Below are band gaps for 13 crystals that contain aluminium, as obtained from calculations with revPBE+D3 in GPAW. Prior to these calculations, all structures had been relaxed with PBE. Mean atomic masses are derived from the formulas, not from the calculations.

```
crystal,structure,mean atomic mass (u),band gap (eV)
Al2GaInN4,Pm,36.8,1.62
Al2Ga3InN6,P-4m2,38.5,1.44
GaAlP2,P3m1,39.7,1.67
GaAlP2,R3m,39.7,1.69
Al2AsP,P-4m2,40.0,1.55
AlGaIn2O6,Cm,42.2,1.70
Al2Ga3In3N8,P3m1,45.0,0.49
AlGaAsN,Pmm2,46.4,0.00
Al5GaAs5P,P3m1,50.9,0.00
AlInP2,R3m,50.9,1.47
AlSbP2,R3m,52.7,0.00
AlInSbN,R3m,69.4,0.00
Al2Ga3In3Sb8,P3m1,98.9,0.00
```

A higher mean atomic mass mostly goes with a smaller band gap in this table. AlGaIn2O6 and Al2Ga3InN6 do not follow this tendency. AlGaIn2O6 has the higher mean atomic mass (42.2 u against 38.5 u), but its band gap is larger (1.70 eV against 1.44 eV). Likewise, GaAlP2 (R3m) has a higher mean atomic mass than Al2GaInN4 (39.7 u against 36.8 u) and yet a band gap that is larger (1.69 eV against 1.62 eV). The mean band gap is 0.00 eV among the 3 crystals that contain antimony and 1.16 eV among the rest.

The band gaps here come from revPBE+D3, which usually gives smaller values than measurement.